Results for crystals of space group C2/m that contain oxygen: formation energy, volume per atom and band gap

The table below lists formation energy, volume per atom and band gap for 10 crystals of space group C2/m that contain oxygen, all calculated with PBE in VASP.

\begin{tabular}{lrrr}
\hline
crystal & formation energy (eV/atom) & volume per atom (Å³) & band gap (eV) \\
\hline
K8NbGaO8 & -1.49 & 21.06 & 0.00 \\
Cd2Bi2O7 & -0.82 & 17.56 & 0.00 \\
Mg2Sn3O5 & -1.59 & 15.19 & 0.00 \\
GaBiO3 & -1.38 & 13.84 & 1.69 \\
TaNO & -1.92 & 13.75 & 2.21 \\
GdGaO3 & -2.53 & 13.35 & 2.78 \\
Li7InO4 & -1.43 & 13.16 & 0.76 \\
Li2TaNbO6 & -2.63 & 12.55 & 3.70 \\
Hf3GeO8 & -3.02 & 11.95 & 2.29 \\
Li2CoRhO4 & -1.37 & 8.95 & 1.01 \\
\hline
\end{tabular}

Sorting by formation energy mostly sorts by band gap in reverse: crystals with a higher formation energy generally show a smaller band gap. The trend breaks for GaBiO3 and Mg2Sn3O5. With −1.38 eV/atom against −1.59 eV/atom, the formation energy of GaBiO3 is higher, while its band gap of 1.69 eV is larger than the 0.00 eV of Mg2Sn3O5.

PBE usually underestimates band gaps compared with measurement. Expect the PBE densities to run slightly low, since volumes from PBE are usually slightly larger than measured. Whether all of these crystals can be made is not something these calculations reveal, and some of them have only been described on paper.